Here we summarize LDA calculations in Quantum ESPRESSO of the minimum direct gaps for 10 crystals that contain oxygen. The crystal structures were relaxed beforehand with PBE+D3(BJ). Unlike the other columns, the mean atomic mass is taken from the formula rather than calculated.

```
crystal    structure  mean atomic mass (u)  minimum direct gap (eV)
Ge2CO2         I-4m2                 37.85                     1.27
ZnO         P4_2/mnm                 40.69                     0.73
MgSnO2          Imma                 43.75                     1.76
ZnO         wurtzite                 40.69                     0.71
GaAgH4O4        P2/m                 24.56                     0.92
CrO3            Ama2                 25.00                     1.96
ZnO         P6_3/mmc                 40.69                     0.67
NaHO          P2_1/m                 13.33                     3.19
ZrHfGe2O8       Pmm2                 45.25                     0.99
PbO             Pbcm                111.60                     2.13
```

In this table there is no clear relation between the mean atomic mass and the minimum direct gap.